The table lists the mean nearest-neighbour distance and density of 8 crystals with the Heusler structure, calculated with SCAN in GPAW.

```
crystal	mean nearest-neighbour distance (Å)	density (g/cm³)
CdAg2Ge	2.8769	9.08
TaAlRu2	2.6521	11.86
KNa2As	3.1688	2.71
KNa2Sb	3.3305	3.02
TiTaRu2	2.6866	11.98
ZrCu2Hg	2.7339	11.06
KNa2Bi	3.3990	4.04
ScInNi2	2.6815	7.75
```

Crystals with a higher density tend to have a smaller mean nearest-neighbour distance. Exceptions exist. One is ZrCu2Hg, whose density of 11.06 g/cm³ is higher than the 7.75 g/cm³ of ScInNi2, while its mean nearest-neighbour distance of 2.7339 Å is larger than the 2.6815 Å of ScInNi2. The comparison of KNa2Bi with KNa2As also runs against the tendency. KNa2Bi has a higher density, 4.04 g/cm³ compared with 2.71 g/cm³, while its mean nearest-neighbour distance, 3.3990 Å, is larger than that of KNa2As, 3.1688 Å. TiTaRu2 has the highest density (11.98 g/cm³) and KNa2As the lowest density (2.71 g/cm³). Grouping the crystals by whether they contain potassium gives a mean density of 3.26 g/cm³ for the 3 that do and 10.35 g/cm³ for the others. The density increases steadily down the group: KNa2As 2.71 g/cm³, KNa2Sb 3.02 g/cm³, KNa2Bi 4.04 g/cm³.